**Mean nearest-neighbour distance and elastic constant C12 for a set of crystals of four elements**

This entry covers 6 crystals of four elements. Their mean nearest-neighbour distance and elastic constant C12 were calculated with PBEsol, using Quantum ESPRESSO 7.5.

```
crystal             mean nearest-neighbour distance (Å)  C12 (GPa)
MgCdHgTe3 (P3m1)                                   2.80      32.12
Mg2ZnCdO4 (R-3m)                                   2.15     106.56
Li6BrClO2 (P4/mmm)                                 2.10      33.60
AlB3AsP3 (P3m1)                                    2.03      58.41
AlGa2InO6 (P-3m1)                                  1.96     194.73
HfGeN2O (I4mm)                                     1.89     160.82
```

The mean nearest-neighbour distance tends to fall as the elastic constant C12 rises. Some crystals do not follow this. Compare Mg2ZnCdO4 with Li6BrClO2. The elastic constant C12 of Mg2ZnCdO4 is higher, at 106.56 GPa versus 33.60 GPa. Its mean nearest-neighbour distance, at 2.15 Å versus 2.10 Å, is larger all the same. The mean nearest-neighbour distance ranges from 1.89 Å for HfGeN2O to 2.80 Å for MgCdHgTe3. These results do not settle whether each crystal can be made. Some are purely theoretical.